## Films that contain tantalum: mean nearest-neighbour distance, density of states near the Fermi level and work function

Calculations with r2SCAN, carried out in GPAW, provide the mean nearest-neighbour distance, density of states near the Fermi level and work function of the 10 films that contain tantalum listed in the table below.

| crystal | crystal structure | film | mean nearest-neighbour distance (Å) | DOS within 0.2 eV of the Fermi level (states/eV per atom) | work function (eV) |
|---|---|---|---|---|---|
| Hf2TaC3(010) | Immm | 9.1 Å | 2.2155 | 0.19 | 3.551 |
| TaC(001) | rock salt | 8.9 Å | 2.1290 | 0.27 | 3.432 |
| TiTaSi4(110) | F222 | 8.3 Å | 2.5117 | 0.50 | 4.192 |
| TaNb2Al9(001) | Immm | 5.7 Å | 2.7008 | 0.58 | 4.430 |
| HfTa2Ge6(001) | C222 | 6.8 Å | 2.6571 | 0.69 | 4.475 |
| HfTa2Si6(001) | C222 | 6.6 Å | 2.5693 | 0.75 | 4.110 |
| TaNbC(11-20) | P3m1 | 6.2 Å | 2.1056 | 0.85 | 3.432 |
| TaVRu2(110) | P4/mmm | 10.3 Å | 2.5720 | 0.96 | 4.677 |
| Ta2V7(111) | – | 8 Å, Ta at the surface | 2.5360 | 1.49 | 3.161 |
| Ti3Ta2(0001) | – | 12 Å, Ta at the surface | 2.8848 | 1.50 | 5.036 |

On the whole, the work function is larger where the mean nearest-neighbour distance is larger. TaNb2Al9(001) departs from this tendency: its mean nearest-neighbour distance is larger than that of TaVRu2(110) (2.7008 Å against 2.5720 Å), yet its work function is smaller (4.430 eV against 4.677 eV). A similar mean nearest-neighbour distance, 2.5117 Å for TiTaSi4(110) and 2.5360 Å for Ta2V7(111), does not imply a similar work function: the values are 4.192 eV and 3.161 eV.